### Crystals of space group Pn-3m: band gap and volume per atom

Calculations with PBEsol in GPAW 26.7.0 give the band gap and volume per atom of 8 crystals of space group Pn-3m, collected in the table below.

| crystal | band gap (eV) | volume per atom (Å³) |
|---|---|---|
| Hg3As2 | 0.00 | 26.639 |
| Hg3Sb2 | 0.00 | 30.843 |
| Zn3As2 | 0.00 | 19.910 |
| Cd3Sb2 | 0.00 | 29.813 |
| Mg3Sb2 | 0.43 | 28.640 |
| Na2O | 0.65 | 20.957 |
| Cu2S | 1.39 | 19.532 |
| Li2O | 2.53 | 12.386 |

By and large, the larger the volume per atom, the smaller the band gap. Not every pair fits. With a volume per atom of 28.640 Å³, Mg3Sb2 is ahead of Zn3As2 at 19.910 Å³, but its band gap of 0.43 eV is larger than the 0.00 eV of Zn3As2.